Longitudinal speed of sound, elastic constant C44 and maximum zone-centre phonon frequency without LO shift across a set of crystals of space group R-3m

The table below lists the longitudinal speed of sound, elastic constant C44 and maximum zone-centre phonon frequency without LO shift of 11 crystals of space group R-3m, all calculated with PET-OMat-S in UPET.

```json
[
  {"crystal": "Co3GeSnS2", "longitudinal speed of sound (km/s)": 5.1, "C44 (GPa)": 73.5, "max. phonon at Γ, no LO shift (cm⁻¹)": 410.99},
  {"crystal": "CeY", "longitudinal speed of sound (km/s)": 3.2, "C44 (GPa)": 20.9, "max. phonon at Γ, no LO shift (cm⁻¹)": 101.10},
  {"crystal": "Mg3ZnSe4", "longitudinal speed of sound (km/s)": 4.7, "C44 (GPa)": 27.9, "max. phonon at Γ, no LO shift (cm⁻¹)": 319.90},
  {"crystal": "Ta3W2C5", "longitudinal speed of sound (km/s)": 6.1, "C44 (GPa)": 185.7, "max. phonon at Γ, no LO shift (cm⁻¹)": 657.41},
  {"crystal": "La2Ag17", "longitudinal speed of sound (km/s)": 3.3, "C44 (GPa)": 14.8, "max. phonon at Γ, no LO shift (cm⁻¹)": 198.25},
  {"crystal": "Cu3Rh", "longitudinal speed of sound (km/s)": 5.1, "C44 (GPa)": 55.0, "max. phonon at Γ, no LO shift (cm⁻¹)": 251.38},
  {"crystal": "Al8Si5B", "longitudinal speed of sound (km/s)": 6.1, "C44 (GPa)": 5.8, "max. phonon at Γ, no LO shift (cm⁻¹)": 416.34},
  {"crystal": "YSc4N5", "longitudinal speed of sound (km/s)": 9.0, "C44 (GPa)": 137.2, "max. phonon at Γ, no LO shift (cm⁻¹)": 617.38},
  {"crystal": "Sn2PN", "longitudinal speed of sound (km/s)": 4.7, "C44 (GPa)": 47.2, "max. phonon at Γ, no LO shift (cm⁻¹)": 238.96},
  {"crystal": "Cs2ZrNi3F12", "longitudinal speed of sound (km/s)": 4.3, "C44 (GPa)": 23.3, "max. phonon at Γ, no LO shift (cm⁻¹)": 579.18},
  {"crystal": "Zr4HfN5", "longitudinal speed of sound (km/s)": 7.0, "C44 (GPa)": 159.4, "max. phonon at Γ, no LO shift (cm⁻¹)": 510.60}
]
```

Of the crystals listed, YSc4N5 has the highest longitudinal speed of sound (9.0 km/s), while the lowest longitudinal speed of sound belongs to CeY (3.2 km/s). On the whole, the maximum zone-centre phonon frequency without LO shift follows the longitudinal speed of sound, with crystals of higher longitudinal speed of sound mostly showing a higher maximum zone-centre phonon frequency without LO shift. Comparing Cu3Rh with Cs2ZrNi3F12 shows a departure from the tendency: Cu3Rh has the higher longitudinal speed of sound (5.1 km/s versus 4.3 km/s) but the lower maximum zone-centre phonon frequency without LO shift (251.38 cm⁻¹ versus 579.18 cm⁻¹). Separating the table into the 3 crystals that contain nitrogen and the rest gives mean values of the longitudinal speed of sound of 6.9 km/s and 4.7 km/s respectively.